This table collects our CHGNet 0.3.0 results for the distance to the site's neighbours and change in volume per atom of 13 point defects in crystals that contain antimony. We run all calculations in the chgnet package.

| crystal | crystal structure | defect | mean distance to neighbours (Å) | change in volume (%) |
|---|---|---|---|---|
| GaIn7Sb8 | P-4m2 | 12.5% Ge | 2.61 | -2.824 |
| AlGa2Sb2P | P3m1 | As-doped, cell of 24 atoms | 2.51 | -1.848 |
| InSb | Cmc2_1 | 12.5% Ti, +3.6% biaxial strain in the (11-20) plane | 2.65 | -1.759 |
| AlIn6Sb4P3 | R3m | Ti-doped, cell of 42 atoms | 2.45 | -1.110 |
| GaAlSb2 | R3m | 25% Zn | 2.65 | -1.057 |
| Ga5Sb4P | R3m | 6.67% Ge | 2.65 | 0.187 |
| SrCu2Sb2 | P4/nmm | 12.5% Cd | 2.80 | 0.214 |
| In4SbAs3 | P-43m | Te-doped, cell of 32 atoms | 2.94 | 0.307 |
| Ru2SbP | Pmn2_1 | 12.5% Se | 2.67 | 0.335 |
| Al3Ga2InSb6 | P3m1 | Cd-doped, cell of 36 atoms | 2.82 | 0.615 |
| GaInSbAs | P3m1 | 25% Sn | 2.73 | 0.842 |
| NaSbSe2 | R-3m | Br-doped, cell of 64 atoms | 3.17 | 2.247 |
| Ga2SbAs | P-4m2 | Pb-doped, cell of 32 atoms | 2.89 | 2.401 |

Sorting the rows by change in volume per atom shows that the distance to the site's neighbours mostly grows along with it, so a larger change in volume per atom tends to mean a larger distance to the site's neighbours. The tendency does not hold for GaInSbAs with 25% Sn and Te-doped In4SbAs3. Although GaInSbAs with 25% Sn has the larger change in volume per atom of the two, 0.842 % against 0.307 %, its distance to the site's neighbours of 2.73 Å is smaller than the 2.94 Å of Te-doped In4SbAs3. The comparison of Ti-doped AlIn6Sb4P3 with GaIn7Sb8 with 12.5% Ge gives a further exception. Although Ti-doped AlIn6Sb4P3 has the larger change in volume per atom, with -1.110 % against -2.824 %, its distance to the site's neighbours (2.45 Å) is smaller than the value for GaIn7Sb8 with 12.5% Ge (2.61 Å).